Bulk modulus, Debye temperature and density across crystals that contain oxygen

The table lists the bulk modulus, Debye temperature and density of 10 crystals that contain oxygen, which we calculate with SevenNet-l3i5+D3(BJ) in SevenNet.

```
crystal,structure,bulk modulus (GPa),elastic Debye temperature (K),density (g/cm³)
Ba2SrZr3O9,P4/mmm,154.4,527.64,5.78
Ca2HfSnO6,P2_1/c,161.1,525.60,6.21
HfO2,fluorite,259.3,485.06,10.85
ScGaIn2O6,R3,171.4,483.24,6.15
Ge3SnBi4O14,R-3m,183.8,419.17,8.40
SrHf2PbO6,Pmm2,152.0,397.05,8.77
HfIn2SiO7,Cm,110.1,357.82,6.04
Ba2ZrPbO6,I4/m,135.3,344.34,7.14
BaGaBH2O3,P6_3/m,72.6,332.94,4.53
La5AlO9,R3,101.2,235.63,6.11
```

The highest density belongs to HfO2, with 10.85 g/cm³. At the other end, the density of BaGaBH2O3 is lowest, with 4.53 g/cm³. The density and the bulk modulus follow a common tendency, with a higher density generally going with a higher bulk modulus.

Compared with ScGaIn2O6, SrHf2PbO6 has a higher density (8.77 g/cm³ against 6.15 g/cm³) but a lower bulk modulus (152.0 GPa against 171.4 GPa), contrary to the trend. Crystals that contain barium, 3 in number, reach a mean density of 5.82 g/cm³, while the others reach 7.50 g/cm³.

These calculations leave open whether all the crystals can be made, since some of them are known only from theory.